We report here the distance to the site's neighbours and change in volume per atom of 7 point defects in crystals that contain molybdenum. Each value comes from a PBE+D3(BJ) calculation run in VASP.

```
crystal    crystal structure                                         defect  mean distance to neighbours (Å)  change in volume (%)
MoS2                P6_3/mmc                                          25% I                           2.8307                10.358
TiMoS4                 P-6m2                     Al-doped, cell of 24 atoms                           2.4197                -0.190
VMo3S8                 P-6m2                                       4.17% Br                           2.5285                 0.983
MoSeS                   P3m1                                       8.33% Sb                           2.6500                 2.259
WMo3S8                 P-6m2                                       11.1% Re                           2.3873                -0.402
MoSe2               P6_3/mmc  25% P, −3% biaxial strain in the (0001) plane                           2.4196                -3.495
W3MoSe4S4              P-6m2                                          25% P                           2.4165                -2.062
```

There is a general tendency for the distance to the site's neighbours to be larger in crystals whose change in volume per atom is larger. An exception is found in WMo3S8 with 11.1% Re and MoSe2 with 25% P. The change in volume per atom is -0.402 % for WMo3S8 with 11.1% Re and -3.495 % for MoSe2 with 25% P, so WMo3S8 with 11.1% Re has the larger change in volume per atom, while its distance to the site's neighbours, 2.3873 Å, is smaller than that of MoSe2 with 25% P, 2.4196 Å.